## Calculated substitution energy and maximum gap near the Fermi level of tin-doped crystals that contain antimony

The table lists the substitution energy and maximum gap near the Fermi level of 10 tin-doped crystals that contain antimony, as calculated with r2SCAN in GPAW.

| crystal | crystal structure | defect | substitution energy (eV) | max. gap near the Fermi level (eV) |
|---|---|---|---|---|
| Al5InSb6 | Pm | Sn-doped, cell of 24 atoms | 1.32 | 1.13 |
| AlGaSbAs | Pmm2 | Sn-doped, cell of 32 atoms | 1.21 | 0.20 |
| Ga3Sb2As | I-4m2 | Sn-doped, cell of 30 atoms | 1.13 | 0.27 |
| Na3SbO4 | P-43n | Sn-doped, cell of 32 atoms | 2.57 | 2.85 |
| Al2GaInSb4 | Amm2 | Sn-doped, cell of 32 atoms | 1.01 | 0.30 |
| AgSbO3 | Fd-3m | Sn-doped, cell of 40 atoms | 1.05 | 0.99 |
| Hf4CoIr3Sb4 | P-43m | Sn-doped, cell of 24 atoms | 0.80 | 1.25 |
| Al2SbAs | R3m | Sn-doped, cell of 28 atoms | 1.48 | 0.68 |
| Sb3AsSe3 | R3m | Sn-doped, cell of 28 atoms | 0.29 | 1.45 |
| Al3Ga3Sb4As2 | Cm | Sn-doped, cell of 24 atoms | 1.06 | 0.35 |

The maximum gap near the Fermi level is largest for Sn-doped Na3SbO4 and smallest for Sn-doped AlGaSbAs, with values of 2.85 eV and 0.20 eV respectively. Within this set, the substitution energy and the maximum gap near the Fermi level vary without a clear connection. A mean maximum gap near the Fermi level of 0.28 eV is found for the 4 crystals that contain gallium. For the others, the mean is 1.39 eV. The defect energies refer to the pure elements as the source and sink of exchanged atoms. The defects are neutral.